**Crystals that contain zirconium and their density, minimum direct gap and mean nearest-neighbour distance**

We calculated the density, minimum direct gap and mean nearest-neighbour distance of 9 crystals that contain zirconium with rSCAN, using VASP, and collected the results in the table.

| crystal | density (g/cm³) | minimum direct gap (eV) | mean nearest-neighbour distance (Å) |
|---|---|---|---|
| ZrSnO3 (P4mm) | 6.0 | 2.40 | 2.09 |
| ZrGeO4 (R-3m) | 6.3 | 2.55 | 2.03 |
| ZrTiO4 (P-4m2) | 5.3 | 2.79 | 1.98 |
| ZrTiPb2O6 (P4mm) | 7.9 | 3.33 | 2.03 |
| ZrSnO4 (Pnc2) | 6.2 | 3.79 | 2.03 |
| BaSrZr2O6 (Imm2) | 5.8 | 4.09 | 2.20 |
| SrZrO3 (cubic perovskite) | 5.3 | 4.18 | 2.24 |
| Ca2ZrSnO6 (Fm-3m) | 4.8 | 4.53 | 2.19 |
| Ba3Zr2SnO9 (P-3m1) | 6.5 | 4.63 | 2.25 |

Ba3Zr2SnO9 has the largest minimum direct gap, 4.63 eV, and ZrSnO3 the smallest, 2.40 eV. There is a clear tendency in the table. Crystals whose minimum direct gap is larger usually have a mean nearest-neighbour distance that is larger. Not every pair follows this. For ZrTiO4 and ZrSnO3 the minimum direct gap is 2.79 eV and 2.40 eV, and the mean nearest-neighbour distance is 1.98 Å and 2.09 Å, so ZrTiO4 has the larger minimum direct gap but the smaller mean nearest-neighbour distance.